### Change in volume per atom, density of states near the Fermi level, maximum atomic spin moment and distance to the site's neighbours for a set of point defects in crystals that contain cobalt

For 20 point defects in crystals that contain cobalt, the table gives the change in volume per atom, density of states near the Fermi level, maximum atomic spin moment and distance to the site's neighbours as calculated with PBEsol. The calculations were run in the unnamed plane-wave code.

\begin{tabular}{lrrrrrr}
\hline
crystal & crystal structure & defect & change in volume (\%) & DOS within 0.4 eV of the Fermi level (states/eV per atom) & max. spin moment of an atom (μB) & mean distance to neighbours (Å) \\
\hline
CoPt & P4/mmm & 6.25\% Ir & -0.16 & 1.20 & 1.877 & 2.6178 \\
CoRh & WC type & Ni-doped, cell of 36 atoms & 0.12 & 1.23 & 1.905 & 2.5938 \\
Co3Ir & Cmmm & 8.33\% Zn & 1.48 & 1.28 & 1.758 & 2.5819 \\
Fe3CoNi4Pd4 & Pmm2 & 16.7\% Mn & 0.49 & 0.86 & 3.174 & 2.5739 \\
Co3Ir2 & P-6m2 & 8.33\% Ni & -1.14 & 1.23 & 1.743 & 2.5684 \\
CoNiRu2 & Pmmm & 12.5\% Fe & -1.20 & 1.32 & 2.458 & 2.5408 \\
Co3W & P6\_3/mmc & Cu-doped, cell of 24 atoms & 0.49 & 0.82 & 0.354 & 2.5264 \\
Co3NiB2 & Cmmm & 16.7\% Pt & 5.87 & 0.97 & 0.946 & 2.5234 \\
Co3Mo & P6\_3/mmc & 16.7\% W & 0.11 & 0.89 & 0.325 & 2.5184 \\
FeCo & CsCl type & 6.25\% Sc & 1.61 & 0.86 & 2.717 & 2.5075 \\
Fe2Co3Ni3 & Fmmm & 8.33\% Al & 0.68 & 0.92 & 2.642 & 2.4986 \\
FeCo3 & P-6m2 & Ga-doped, cell of 36 atoms & 0.58 & 1.16 & 2.200 & 2.4931 \\
Co2Si & Pnma & Fe-doped, cell of 24 atoms & 0.01 & 1.02 & 0.230 & 2.4880 \\
FeCoB & Fmmm & Zn-doped, cell of 36 atoms & 0.54 & 0.88 & 1.821 & 2.4825 \\
FeCo3Ni3Ge & P4mm & Mn-doped, cell of 32 atoms & -0.18 & 1.07 & 2.532 & 2.4623 \\
Co3Ni4Cu3 & P3m1 & 11.1\% Fe & 0.17 & 0.93 & 2.588 & 2.4541 \\
MnCo7 & R-3m & Cu-doped, cell of 32 atoms & 0.19 & 1.30 & 2.732 & 2.4340 \\
MnGaCo2 & Heusler & Al-doped, cell of 32 atoms & -0.05 & 0.70 & 2.671 & 2.4334 \\
HfCoNiSi2 & C2/m & Au-doped, cell of 30 atoms & 2.38 & 0.60 & 0.340 & 2.3925 \\
LiCo2O4 & Imma & Na-doped, cell of 28 atoms & 2.44 & 0.59 & 2.324 & 2.1413 \\
\hline
\end{tabular}

Fe3CoNi4Pd4 with 16.7% Mn has the largest maximum atomic spin moment in the table, 3.174 μB, and Fe-doped Co2Si the smallest, 0.230 μB. Comparing the distance to the site's neighbours with the maximum atomic spin moment, there is no clear relation between them for this set of crystals. For the 6 crystals that contain iron, the average maximum atomic spin moment is 2.514 μB. For all the others it is 1.589 μB. Co3NiB2 with 16.7% Pt and FeCo with 6.25% Sc are a useful pair here: almost the same distance to the site's neighbours (2.5234 Å versus 2.5075 Å), but a clearly different maximum atomic spin moment (0.946 μB versus 2.717 μB).